**Selenium-doped crystals: gap between filled and empty levels and substitution energy**

Values: gap between filled and empty levels and substitution energy of 9 selenium-doped crystals, obtained from PBEsol calculations run in the unnamed code.

| crystal | crystal structure | defect | gap between filled and empty levels (eV) | substitution energy (eV) |
|---|---|---|---|---|
| SiO2 | C2/c | Se-doped, cell of 24 atoms | 3.755 | 8.14 |
| SiC | P6_3mc | Se-doped, cell of 48 atoms | 0.000 | 5.68 |
| AlN | zinc blende | Se-doped, cell of 54 atoms | 0.000 | 4.88 |
| Y2C3N6 | C2/m | Se-doped, cell of 33 atoms | 0.546 | 3.87 |
| Cu2ZnSnS4 | I-42m | Se-doped, cell of 32 atoms | 0.131 | 3.13 |
| GaInP2 | Cm | Se-doped, cell of 36 atoms | 0.000 | 0.56 |
| SbS2 | – | Se-doped, sheet, cell of 30 atoms | 1.224 | 0.14 |
| MgTe | R3m | Se-doped, cell of 42 atoms | 2.324 | -0.69 |
| Ga6In2Sb3As5 | P3m1 | Se-doped, cell of 48 atoms | 0.000 | -0.81 |

These data show no clear trend of gap between filled and empty levels with substitution energy.

Defect energies are for neutral defects, with atoms exchanged with the pure elements.